Computed density, band gap and volume per atom of crystals that contain magnesium

The table below collects the density, band gap and volume per atom of 10 crystals that contain magnesium, all of which were calculated at the OFR2 level with VASP.

```
crystal       structure  density (g/cm³)  band gap (eV)  volume per atom (Å³)
GdMg2Pt9           R-3m           15.609          0.000                17.390
Mg2Si      antifluorite            2.035          0.299                20.863
MgZn5Te6          P-31m            6.576          0.000                23.499
MgS              P6_3mc            2.106          3.706                22.221
BaMgIn3           I-4m2            5.893          0.000                28.519
RbMg4As2P        P4/mmm            3.067          1.360                24.601
Mg2NiO3            Immm            4.733          2.114                 9.080
MgCdTe2              Cm            4.855          1.802                33.511
MgSn2Sb2           R-3m            6.083          0.000                27.585
MgZnTe2           P-31m            5.894          0.000                24.293
```

Taken together, the entries show the band gap falling as the density grows in most cases, so that a higher density mostly goes with a smaller band gap. One pair that goes against it is Mg2NiO3 and Mg2Si. Although Mg2NiO3 has the higher density, 4.733 g/cm³ compared with 2.035 g/cm³, its band gap of 2.114 eV is larger than the 0.299 eV of Mg2Si.